## Computed electron affinity, ionisation energy and minimum direct gap of films that contain tellurium

11 films that contain tellurium, each with its electron affinity, ionisation energy and minimum direct gap. The numbers come from my HISS calculations in the unnamed plane-wave code. Before computing the values, I relaxed the structures with PBEsol.

```
crystal           crystal structure                     film  electron affinity (eV)  ionisation energy (eV)  minimum direct gap (eV)
PbTe(11-20)                       –  11 Å, Pb at the surface                   4.304                     4.5                      0.2
Ge2Pb3Te5(11-20)                  –  11 Å, Ge at the surface                   4.487                     4.9                      0.4
Rh4BiAs3Te4(001)                  –  12 Å, Bi at the surface                   4.307                     4.9                      0.7
Hg2Pb3Te5(11-20)                  –  11 Å, Hg at the surface                   4.518                     5.3                      1.2
Rh4SbAs3Te4(001)                  –  12 Å, Sb at the surface                   4.517                     5.3                      0.8
RhAsTe(001)                       –  12 Å, As at the surface                   4.562                     5.3                      0.8
Rh4As3PTe4(001)                   –   12 Å, P at the surface                   4.617                     5.3                      0.8
ZrInAgTe3(010)               P2_1/m                    8.2 Å                   4.206                     5.4                      1.4
Mg5Zn5Te6S4(110)                  –   11 Å, S at the surface                   3.423                     6.2                      2.8
MgZnTe2(110)                      –  11 Å, Te at the surface                   3.218                     6.3                      3.3
TeO2(101)                  P4_12_12                    4.1 Å                   3.231                     6.9                      3.7
```

The minimum direct gap and the ionisation energy tend to rise together in this table. Mean minimum direct gap: 0.6 eV for the 3 crystals that contain lead, 1.8 eV for the rest.